# Median optical transition energy and reflectance at 589 nm in crystals that contain carbon

This table holds median optical transition energy and reflectance at 589 nm of 9 crystals that contain carbon. Each value is an r2SCAN (shifted to the HSE06 gap) result from VASP.

\begin{tabular}{lrr}
\hline
crystal & median optical transition energy (eV) & reflectance at 589 nm (\%) \\
\hline
CuCNO (P6\_3mc) & 9.15 & 10.10 \\
ZnCdC2N4 (P-3m1) & 8.38 & 12.49 \\
CuSeCN (P6\_3mc) & 6.69 & 13.91 \\
LuScC3N6 (Cm) & 7.96 & 14.80 \\
CuTeCN (P6\_3mc) & 5.87 & 15.66 \\
Al4C3 (R-3m) & 6.88 & 21.44 \\
Al3Ga5C6 (Pm) & 6.23 & 25.61 \\
AlGa7C6 (Pm) & 5.87 & 27.69 \\
Ga4C3 (R-3m) & 5.77 & 28.50 \\
\hline
\end{tabular}

The median optical transition energy ranges from 5.77 eV for Ga4C3 to 9.15 eV for CuCNO. Mostly, the reflectance at 589 nm is lower in crystals whose median optical transition energy is higher. The tendency does not always hold. For Al3Ga5C6, the median optical transition energy is higher than for CuTeCN (6.23 eV against 5.87 eV), and still its reflectance at 589 nm is higher (25.61 % against 15.66 %).